Calculated values for crystals of space group Amm2 that contain oxygen: band gaps

For 14 crystals of space group Amm2 that contain oxygen, the band gaps were computed with GPAW using WC. The values are collected in the table below. Relaxation of the crystal structures had been carried out with r2SCAN before the present calculations. The column for mean atomic mass stands apart from the others, being derived from the formula rather than calculated.

| crystal | mean atomic mass (u) | band gap (eV) |
|---|---|---|
| KScHf2O6 | 53.70 | 3.410 |
| KScZr2O6 | 36.25 | 3.378 |
| Ba2Zr4SnPbO12 | 57.87 | 2.765 |
| PbZrO3 | 69.28 | 2.556 |
| NaLiTa2O6 | 48.78 | 2.545 |
| Ba3HfTi2O9 | 55.35 | 2.530 |
| ZrHfGe2O6 | 51.10 | 2.422 |
| KScTi2O6 | 27.58 | 2.399 |
| NbSn2BiO6 | 63.53 | 2.333 |
| BaTi2PbO6 | 53.63 | 2.276 |
| BaSrTi2O6 | 41.67 | 2.065 |
| NbAlPb2O6 | 63.03 | 1.483 |
| NaHf2FeO6 | 53.18 | 0.435 |
| ZrNbGe2O6 | 42.54 | 0.000 |

In this set, knowing the mean atomic mass of a crystal says little about its band gap. The largest band gap in the table, 3.410 eV, belongs to KScHf2O6, whereas ZrNbGe2O6 has the smallest, 0.000 eV. With WC, calculated band gaps usually fall below the measured values.